## Table of Young's modulus and density for crystals of two elements

For 13 crystals of two elements we calculated the Young's modulus and density with PBEsol, using the unnamed code, and the results are collected in the following table.

<table>
<tr><th>crystal</th><th>structure</th><th>Young's modulus (GPa)</th><th>density (g/cm³)</th></tr>
<tr><td>Pt4W</td><td>I4/m</td><td>332</td><td>21.3</td></tr>
<tr><td>TaW2</td><td>I4/mmm</td><td>335</td><td>18.7</td></tr>
<tr><td>Ta3W5</td><td>Im-3m</td><td>292</td><td>18.7</td></tr>
<tr><td>CuIr</td><td>Pmmn</td><td>251</td><td>16.3</td></tr>
<tr><td>RuW</td><td>Pmma</td><td>278</td><td>16.3</td></tr>
<tr><td>Nb2W3</td><td>R-3m</td><td>275</td><td>15.0</td></tr>
<tr><td>RhRu</td><td>P4/mmm</td><td>499</td><td>12.6</td></tr>
<tr><td>Ga2Au</td><td>antifluorite</td><td>52</td><td>9.9</td></tr>
<tr><td>PdSe</td><td>P4_2/mmc</td><td>34</td><td>7.2</td></tr>
<tr><td>Zr3C2</td><td>P-3m1</td><td>169</td><td>6.5</td></tr>
<tr><td>In2Se3</td><td>Immm</td><td>51</td><td>6.0</td></tr>
<tr><td>LiZn</td><td>Fd-3m</td><td>75</td><td>4.3</td></tr>
<tr><td>BaCl2</td><td>P-62m</td><td>41</td><td>4.1</td></tr>
</table>

On the whole, the density goes up with the Young's modulus: where the Young's modulus is higher, the density tends to be higher too. Not every pair fits. RhRu has a Young's modulus of 499 GPa and Ta3W5 one of 292 GPa, so the Young's modulus of RhRu is higher, but the density of RhRu is lower: 12.6 g/cm³, compared with 18.7 g/cm³ for Ta3W5. If we split the table, the 5 crystals that contain tungsten come to a mean Young's modulus of 302 GPa, compared with 146 GPa for the others.